### Formation energy and density of states near the Fermi level: calculated values for crystals of space group P-4m2 that contain carbon

The 6 crystals of space group P-4m2 that contain carbon in this table are compared by formation energy and density of states near the Fermi level. The calculations used PBE+D3(BJ) and were run in CP2K.

| crystal | formation energy (eV/atom) | DOS within 0.2 eV of the Fermi level (states/eV per atom) |
|---|---|---|
| GeSn4C3 | 0.835 | 0.1 |
| GeSn2C | 0.697 | 0.1 |
| Si4GeC3 | 0.066 | 0.2 |
| GePb4C3 | 1.311 | 0.2 |
| Si2GeC | 0.310 | 0.2 |
| GePb2C | 1.057 | 0.3 |

GePb4C3 has the highest formation energy in the table (1.311 eV/atom). The lowest formation energy is found for Si4GeC3 (0.066 eV/atom). Knowing the density of states near the Fermi level of a crystal in this table does not allow a useful estimate of its formation energy.